## Mean nearest-neighbour distance and surface energy of films with (100) faces

The mean nearest-neighbour distance and surface energy given here for 7 films with (100) faces are results of EAM calculations carried out with LAMMPS 22 Jul 2025.

| crystal | crystal structure | film | mean nearest-neighbour distance (Å) | surface energy (J/m²) |
|---|---|---|---|---|
| TiAu3(100) | I4/mmm | 4.3 Å | 2.77 | 1.086 |
| AlCu(100) | C2/m | 4.3 Å | 2.51 | 1.194 |
| CoCu(100) | C2/m | 4.0 Å | 2.49 | 1.718 |
| TiTa(100) | Cmmm | 4.9 Å | 2.78 | 1.923 |
| TiW2(100) | Fmmm | 6.3 Å | 2.71 | 2.457 |
| TiMo5(100) | P2/m | 5.5 Å | 2.66 | 2.584 |
| TaW(100) | C2/m | 6.4 Å | 2.76 | 2.664 |

Sorting by the surface energy does not bring the mean nearest-neighbour distance into any recognisable order. The surface energy ranges from 1.086 J/m² for TiAu3(100) to 2.664 J/m² for TaW(100).